The volume per atom and density reported here for 13 crystals of space group P-4m2 are calculated values. They were obtained with SevenNet, using SevenNet-l3i5. The mean atomic mass is given for reference and is derived from the chemical formula alone.

| crystal | volume per atom (Å³) | mean atomic mass (u) | density (g/cm³) |
|---|---|---|---|
| FeCo3Pt4 | 13.27 | 126.62 | 15.845 |
| Hf4Ni3P8 | 14.90 | 75.86 | 8.451 |
| Ga2AsP | 22.11 | 61.34 | 4.607 |
| Co3Ni3Cu2 | 11.12 | 60.00 | 8.956 |
| TaSiC2 | 12.39 | 58.26 | 7.806 |
| TiAlAs2 | 24.32 | 56.17 | 3.835 |
| Al2Ni2CuRu | 15.42 | 55.99 | 6.030 |
| ZrHf2SiO8 | 10.83 | 50.36 | 7.721 |
| Zr3HfO8 | 11.63 | 48.35 | 6.902 |
| Sc2MnFeSi2 | 16.05 | 42.81 | 4.430 |
| ZrNbGe2O8 | 11.09 | 38.12 | 5.706 |
| ZrTiSi2O8 | 22.48 | 26.94 | 1.990 |
| Al2O3 | 10.39 | 20.39 | 3.260 |

- The density is highest for FeCo3Pt4 (15.845 g/cm³) and lowest for ZrTiSi2O8 (1.990 g/cm³).
- Where the mean atomic mass is higher, the density is mostly higher too.
- One deviation from the trend is found when Ga2AsP is compared with ZrHf2SiO8: with a higher mean atomic mass (61.34 u against 50.36 u), Ga2AsP nevertheless has a density that is lower (4.607 g/cm³ against 7.721 g/cm³).
- Ga2AsP is less dense than ZrHf2SiO8 even though its atoms are heavier on average. This follows from the volume per atom, which is 22.11 Å³ for Ga2AsP and 10.83 Å³ for ZrHf2SiO8.